## Effective electron mass and band gap for a set of crystals of space group P4/mmm

The effective electron mass and band gap given here for 8 crystals of space group P4/mmm came from WC calculations run in SIESTA 5.4.2. The structures used here had first been relaxed with r2SCAN. Mean atomic masses were taken from the formulas, not from the calculations. With WC, calculated band gaps usually came out smaller than measured values. These calculations did not show whether all of these crystals can be made, and some of them exist only on paper.

| crystal | electron mass (mₑ) | band gap (eV) | mean atomic mass (u) |
|---|---|---|---|
| SrTiAl2O6 | 0.9 | 0.386 | 28.5 |
| BaSn2PbO6 | 0.2 | 0.751 | 67.8 |
| KYSn2O6 | 0.2 | 1.345 | 46.1 |
| BaSrTi2O6 | 0.5 | 1.744 | 41.7 |
| BaCaTi2O6 | 0.5 | 1.766 | 36.9 |
| KYZr2O6 | 0.5 | 2.598 | 40.6 |
| KYHf2O6 | 0.5 | 2.987 | 58.1 |
| SrCaZr2O6 | 0.5 | 3.187 | 40.6 |

The table showed no evident trend linking the band gap to the effective electron mass. The mean band gap was 1.299 eV for the 3 crystals that contain titanium and 2.174 eV for the rest. At the two ends of the range of band gap stood SrCaZr2O6 with 3.187 eV and SrTiAl2O6 with 0.386 eV.